Computed refractive index, elastic constant C11 and bulk modulus of crystals that contain germanium

The table below lists refractive index, elastic constant C11 and bulk modulus for 12 crystals that contain germanium. These are calculated values, obtained with PBEsol using VASP.

| crystal | long-wavelength refractive index | C11 (GPa) | bulk modulus (GPa) |
|---|---|---|---|
| Si3Ge3N8 (R-3m) | 2.45 | 592.7 | 272 |
| MgGeN2 (R-3m) | 2.50 | 456.5 | 199 |
| Si4GeC5 (I-4) | 2.70 | 416.6 | 214 |
| Ge3N4 (Fd-3m) | 2.62 | 380.1 | 235 |
| ZrHfGe2O8 (I-4m2) | 2.10 | 370.6 | 211 |
| ScTaGe2O8 (I-4m2) | 2.18 | 364.6 | 213 |
| ZnCdSiGeO6 (R3) | 2.06 | 356.1 | 168 |
| ZrSiGeSnO8 (I-4m2) | 2.07 | 342.7 | 196 |
| HfGeO3 (R3m) | 2.22 | 253.5 | 129 |
| MgGeN2 (I-42d) | 2.26 | 246.6 | 157 |
| SiGeO4 (I-4) | 1.58 | 68.2 | 26 |
| Cs2GeF6 (Fm-3m) | 1.45 | 26.6 | 18 |

On the whole, the elastic constant C11 rises along with the bulk modulus: where the bulk modulus is higher, the elastic constant C11 is usually higher too. Ge3N4 and MgGeN2 (R-3m) are a case where the trend breaks. Although Ge3N4 has the higher bulk modulus, at 235 GPa versus 199 GPa, its elastic constant C11 is lower, at 380.1 GPa versus 456.5 GPa. Of all the entries, Si3Ge3N8 comes out with the highest bulk modulus (272 GPa) and Cs2GeF6 with the lowest (18 GPa). Among the crystals, 4 contain nitrogen. Their average bulk modulus is 216 GPa, against 147 GPa for the rest of the table.